**Calculated basal-plane product of resistivity and mean free path, volume per atom and Fermi velocity of crystals that contain cadmium**

Here is what I got for 8 crystals that contain cadmium. The table lists their basal-plane product of resistivity and mean free path, volume per atom and Fermi velocity, all calculated with r2SCAN in the unnamed plane-wave code.

| crystal | basal-plane product of resistivity and mean free path (×10⁻¹⁶ Ω m²) | volume per atom (Å³) | mean Fermi velocity (×10⁵ m/s) |
|---|---|---|---|
| SrCdSi (P-6m2) | 28.785 | 27.1 | 4.3 |
| InCd2N (R-3m) | 16.280 | 18.8 | 5.4 |
| CdSi2 (CdI2 type) | 15.905 | 19.9 | 11.7 |
| La2CdCu (P4/mmm) | 14.293 | 27.1 | 3.6 |
| TiCd (P4/nmm) | 13.995 | 18.7 | 3.7 |
| HfCd3 (I4/mmm) | 13.184 | 21.0 | 4.9 |
| CdPt (P4/mmm) | 12.663 | 17.0 | 10.7 |
| CdPd (WC type) | 9.770 | 17.3 | 8.7 |

I see a tendency for a larger basal-plane product of resistivity and mean free path to come with a larger volume per atom, with a few entries that don't follow it. It doesn't hold for every pair. For InCd2N I get a basal-plane product of resistivity and mean free path of 16.280 ×10⁻¹⁶ Ω m² and a volume per atom of 18.8 Å³, for La2CdCu a basal-plane product of resistivity and mean free path of 14.293 ×10⁻¹⁶ Ω m² and a volume per atom of 27.1 Å³, so InCd2N has the larger basal-plane product of resistivity and mean free path but its volume per atom is smaller. SrCdSi has the largest basal-plane product of resistivity and mean free path in the table at 28.785 ×10⁻¹⁶ Ω m², and CdPd has the smallest basal-plane product of resistivity and mean free path at 9.770 ×10⁻¹⁶ Ω m².